The table below collects the density, mean nearest-neighbour distance, band gap and formation energy of 8 crystals of space group C2/m, all of which were calculated at the PBEsol level with CP2K 2026.2.

| crystal | density (g/cm³) | mean nearest-neighbour distance (Å) | band gap (eV) | formation energy (eV/atom) |
|---|---|---|---|---|
| TaNO | 8.83 | 1.9363 | 2.3 | −2.113 |
| ZrNb4N5 | 8.11 | 2.1771 | 0.0 | −1.382 |
| Bi3Sb4I3 | 6.94 | 3.1436 | 0.0 | −0.058 |
| In2BiSbTe4 | 6.88 | 3.1576 | 0.0 | −0.215 |
| Sn5PbSe6 | 6.34 | 3.0083 | 0.0 | −0.484 |
| KHgS | 5.44 | 2.8295 | 1.0 | −0.684 |
| LuScTi2O7 | 4.78 | 1.8832 | 3.6 | −3.374 |
| LaScO3 | 4.77 | 2.1040 | 2.9 | −3.498 |

For the 3 crystals that contain oxygen, the mean band gap comes to 2.9 eV, and for the remaining crystals to 0.2 eV. Taken together, the entries show the formation energy falling as the band gap grows in most cases, so that a larger band gap mostly goes with a lower formation energy. One departure from the trend concerns KHgS and ZrNb4N5. Although the band gap of KHgS is larger, at 1.0 eV compared with 0.0 eV, its formation energy is higher, −0.684 eV/atom against −1.382 eV/atom.

As is usual for PBEsol, the calculated band gaps are likely to be smaller than measured values.